**Numerical results for films with (11-20) faces that contain zirconium: density of states near the Fermi level and surface energy**

This table contains 9 films with (11-20) faces that contain zirconium. For each, the density of states near the Fermi level and surface energy were calculated with PBE in GPAW.

| crystal | crystal structure | film | DOS within 0.2 eV of the Fermi level (states/eV per atom) | surface energy (J/m²) |
|---|---|---|---|---|
| BaZrO2(11-20) | R3m | 7.5 Å | 0.662 | 0.071 |
| ZrHfN2(11-20) | P-6m2 | 7.9 Å | 0.539 | 2.478 |
| Zr(11-20) | hcp | 9.7 Å | 1.109 | 1.662 |
| Zr2CN(11-20) | R-3m | 9.9 Å | 0.410 | 2.983 |
| CaZrBi2(11-20) | R-3m | 6.5 Å | 0.921 | 0.754 |
| ZrNbN2(11-20) | P-6m2 | 7.7 Å | 0.656 | 2.350 |
| ZrTiN2(11-20) | P-6m2 | 9.2 Å | 0.520 | 2.402 |
| ZrAl(11-20) | WC type | 6.1 Å | 0.697 | 1.273 |
| ZrHfC2(11-20) | R-3m | 5.0 Å | 0.490 | 3.505 |

In the table, the density of states near the Fermi level of Zr(11-20) (1.109 states/eV per atom) is the highest, and that of Zr2CN(11-20) (0.410 states/eV per atom) the lowest. In most cases, a higher density of states near the Fermi level goes with a lower surface energy.

The tendency does not hold for Zr(11-20) compared with BaZrO2(11-20). Although the density of states near the Fermi level of Zr(11-20) is higher, at 1.109 states/eV per atom against 0.662 states/eV per atom, its surface energy of 1.662 J/m² is higher than the 0.071 J/m² of BaZrO2(11-20). The 4 crystals that contain nitrogen have a mean density of states near the Fermi level of 0.531 states/eV per atom, the others a mean of 0.776 states/eV per atom.